Films that contain silicon: surface energy and minimum direct gap

The table below lists surface energy and minimum direct gap for 16 films that contain silicon, all calculated with r2SCAN in the unnamed plane-wave code.

```json
[
  {"crystal": "CdSiBi2(110)", "crystal structure": "I-42d", "film": "4.6 Å", "surface energy (J/m²)": 0.3, "minimum direct gap (eV)": 0.6},
  {"crystal": "Mg4SiGe(101)", "crystal structure": "P4/mmm", "film": "7.2 Å", "surface energy (J/m²)": 0.7, "minimum direct gap (eV)": 1.0},
  {"crystal": "Cu2SiTe3(100)", "crystal structure": "Imm2", "film": "4.2 Å", "surface energy (J/m²)": 0.3, "minimum direct gap (eV)": 0.9},
  {"crystal": "Li2SiO3(110)", "crystal structure": "Cmc2_1", "film": "4.6 Å", "surface energy (J/m²)": 1.7, "minimum direct gap (eV)": 4.9},
  {"crystal": "LaTaSiGeO8(100)", "crystal structure": "I-4m2", "film": "10.4 Å", "surface energy (J/m²)": 0.7, "minimum direct gap (eV)": 3.1},
  {"crystal": "SnSiO4(100)", "crystal structure": "I-4", "film": "13.1 Å", "surface energy (J/m²)": 0.8, "minimum direct gap (eV)": 3.2},
  {"crystal": "Cu2SiSe3(010)", "crystal structure": "Cc", "film": "11.6 Å", "surface energy (J/m²)": 0.4, "minimum direct gap (eV)": 0.9},
  {"crystal": "ZnSiO3(11-20)", "crystal structure": "R-3", "film": "7.1 Å", "surface energy (J/m²)": 1.3, "minimum direct gap (eV)": 3.5},
  {"crystal": "Cd2SiSnP4(100)", "crystal structure": "I-4", "film": "11.5 Å", "surface energy (J/m²)": 0.9, "minimum direct gap (eV)": 1.1},
  {"crystal": "Zn2SiO4(010)", "crystal structure": "Pbam", "film": "4.7 Å", "surface energy (J/m²)": 1.2, "minimum direct gap (eV)": 2.2},
  {"crystal": "MgSiP2(110)", "crystal structure": "I-42d", "film": "4.1 Å", "surface energy (J/m²)": 0.8, "minimum direct gap (eV)": 1.8},
  {"crystal": "Ag2HgSiTe4(100)", "crystal structure": "I-42m", "film": "6.3 Å", "surface energy (J/m²)": 0.3, "minimum direct gap (eV)": 1.3},
  {"crystal": "SiGeO4(100)", "crystal structure": "P2_1", "film": "4.3 Å", "surface energy (J/m²)": 0.6, "minimum direct gap (eV)": 5.3},
  {"crystal": "SiO2(110)", "crystal structure": "rutile", "film": "8.9 Å", "surface energy (J/m²)": 1.5, "minimum direct gap (eV)": 4.5},
  {"crystal": "ThSiO4(110)", "crystal structure": "I4_1/amd", "film": "10.1 Å", "surface energy (J/m²)": 1.3, "minimum direct gap (eV)": 4.7},
  {"crystal": "Sr3SiO(001)", "crystal structure": "Pnma", "film": "10.6 Å", "surface energy (J/m²)": 0.6, "minimum direct gap (eV)": 0.3}
]
```

The 9 crystals that contain oxygen have a mean surface energy of 1.1 J/m². The others average 0.5 J/m². A larger minimum direct gap goes, on the whole, with a higher surface energy.

Compared with Zn2SiO4(010), SiGeO4(100) has a larger minimum direct gap, 5.3 eV against 2.2 eV. Even so, its surface energy of 0.6 J/m² is lower than that of Zn2SiO4(010), 1.2 J/m². Likewise, LaTaSiGeO8(100) has a larger minimum direct gap than Cd2SiSnP4(100) (3.1 eV compared with 1.1 eV), while its surface energy is lower, at 0.7 J/m² against 0.9 J/m².